### Computed values for crystals of space group Pm-3m: density and mean nearest-neighbour distance

This page collects calculated density and mean nearest-neighbour distance for 10 crystals of space group Pm-3m. The calculations were carried out in SIESTA 5.4.2 at the PBEsol level. The mean atomic mass is listed for reference. It was not computed. It is fixed by the formula.

| crystal | mean atomic mass (u) | density (g/cm³) | mean nearest-neighbour distance (Å) |
|---|---|---|---|
| YRh3C | 81.93 | 9.637 | 2.24 |
| Ca3AuN | 66.24 | 5.079 | 2.58 |
| Li4Br3Cl | 37.87 | 3.266 | 2.68 |
| Ba3GeO | 100.12 | 5.499 | 2.88 |
| AlCo3C | 43.16 | 7.137 | 2.00 |
| Sn | 118.71 | 6.960 | 3.05 |
| Li4ClF3 | 15.03 | 2.344 | 2.20 |
| Li3TlTe3 | 86.86 | 4.759 | 2.98 |
| NaLi3F4 | 14.98 | 2.611 | 2.12 |
| Na3LiH4 | 9.99 | 1.324 | 2.32 |

Start with the extremes. Sn has the largest mean nearest-neighbour distance in the table, at 3.05 Å. AlCo3C has the smallest, at 2.00 Å. The mean atomic mass and the mean nearest-neighbour distance tend to rise together in this table. A crystal with a higher mean atomic mass will most often have a larger mean nearest-neighbour distance. A few may break the pattern. Here is a case that breaks the rule. AlCo3C has a mean atomic mass of 43.16 u, Na3LiH4 one of 9.99 u. So the mean atomic mass is higher for AlCo3C. Its mean nearest-neighbour distance is 2.00 Å, though, and that is smaller than 2.32 Å for Na3LiH4.